## Crystals of space group Imm2 that contain gallium and their calculated formation energy, lattice parameter a and density

The table below lists the formation energy, lattice parameter a and density of 8 crystals of space group Imm2 that contain gallium, calculated with PBE in GPAW. Unlike the other columns, the mean atomic mass is not calculated but is determined by the formula alone.

| crystal | formation energy (eV/atom) | a (Å) | mean atomic mass (u) | density (g/cm³) |
|---|---|---|---|---|
| SrAl2Ga2 | -0.3206 | 4.460 | 56.2 | 4.2 |
| AlGa2As3 | -0.3916 | 4.076 | 65.2 | 4.5 |
| AlGa2Sb2As | -0.2264 | 4.288 | 80.8 | 4.8 |
| AlGa4Sb5 | -0.1732 | 4.399 | 91.5 | 5.1 |
| Ga4InAs5 | -0.3190 | 4.136 | 76.8 | 5.1 |
| AlGa2In2Sb5 | -0.1474 | 4.512 | 100.5 | 5.2 |
| Ga2InSb3 | -0.1549 | 4.479 | 103.3 | 5.4 |
| SrGa2Sn2 | -0.2811 | 5.000 | 92.9 | 5.6 |

The largest lattice parameter a in the table belongs to SrGa2Sn2, at 5.000 Å, while the smallest is that of AlGa2As3, at 4.076 Å. A tendency can be observed for the lattice parameter a to be larger in crystals whose density is higher, though not without exceptions.

Ga4InAs5 departs from this tendency: its density is higher than that of SrAl2Ga2 (5.1 g/cm³ against 4.2 g/cm³), yet its lattice parameter a is smaller (4.136 Å against 4.460 Å). Averaged over the 3 crystals that contain arsenic, the lattice parameter a is 4.167 Å. For the others, the mean is 4.570 Å.